Volume per atom, density of states near the Fermi level and formation energy in a set of crystals of space group P4/mmm

For 6 crystals of space group P4/mmm, the volume per atom, density of states near the Fermi level and formation energy given below were calculated with RPBE using SIESTA.

| crystal | volume per atom (Å³) | DOS within 0.2 eV of the Fermi level (states/eV per atom) | formation energy (eV/atom) |
|---|---|---|---|
| WMo | 16.211 | 0.545 | -0.0021 |
| RuW | 15.250 | 1.021 | 0.0631 |
| Ca2ScAuO4 | 14.727 | 0.271 | -2.0630 |
| Ca2GaAuO4 | 14.403 | 0.143 | -1.6036 |
| RhW | 15.145 | 0.497 | -0.1485 |
| Zr2CuPt | 18.505 | 0.950 | -0.5436 |

Crystals with a higher density of states near the Fermi level mostly have a larger volume per atom as well. RuW and WMo go against this tendency: RuW has the higher density of states near the Fermi level (1.021 states/eV per atom against 0.545 states/eV per atom), yet its volume per atom, 15.250 Å³, is smaller than that of WMo, 16.211 Å³.